Using the chgnet package at the CHGNet 0.3.0 level, we calculated the mean nearest-neighbour distance and lattice parameter c of 19 crystals of the WC type. The results are tabulated below. The calculations do not produce the mean atomic mass, which is determined by the formula of each crystal.

```
crystal  mean nearest-neighbour distance (Å)  mean atomic mass (u)  c (Å)
VN                                     2.062                 32.47  2.634
WN                                     2.209                 98.92  2.930
TaN                                    2.238                 97.48  2.922
NbN                                    2.247                 53.46  2.893
NbC                                    2.291                 52.46  2.904
AlCo                                   2.444                 42.96  3.679
MnCo                                   2.462                 56.94  4.016
NbP                                    2.549                 61.94  3.313
TiCo                                   2.567                 53.40  3.939
LiPd                                   2.616                 56.68  4.107
CuRh                                   2.630                 83.23  4.250
LiPt                                   2.663                101.01  4.264
CoAg                                   2.736                 83.40  4.580
CdPd                                   2.830                109.41  4.421
ZnIn                                   2.917                 90.10  4.218
CdAg                                   2.977                110.14  4.772
MgIn                                   3.134                 69.56  4.932
InHg                                   3.204                157.70  4.875
InCd                                   3.268                113.61  5.478
```

Of the crystals listed, InCd has the largest lattice parameter c (5.478 Å) and VN the smallest (2.634 Å). There is a broad tendency for a larger lattice parameter c to go with a larger mean nearest-neighbour distance. The tendency does not hold for WN and NbN. The lattice parameter c is 2.930 Å for WN and 2.893 Å for NbN, while the mean nearest-neighbour distance is 2.209 Å and 2.247 Å respectively, so the mean nearest-neighbour distance of WN is smaller. Averaged over the 4 crystals that contain nitrogen, the lattice parameter c is 2.845 Å. The remaining crystals average 4.250 Å. Along VN 2.634 Å, NbN 2.893 Å, TaN 2.922 Å, one element moves down its group and the lattice parameter c grows at each step.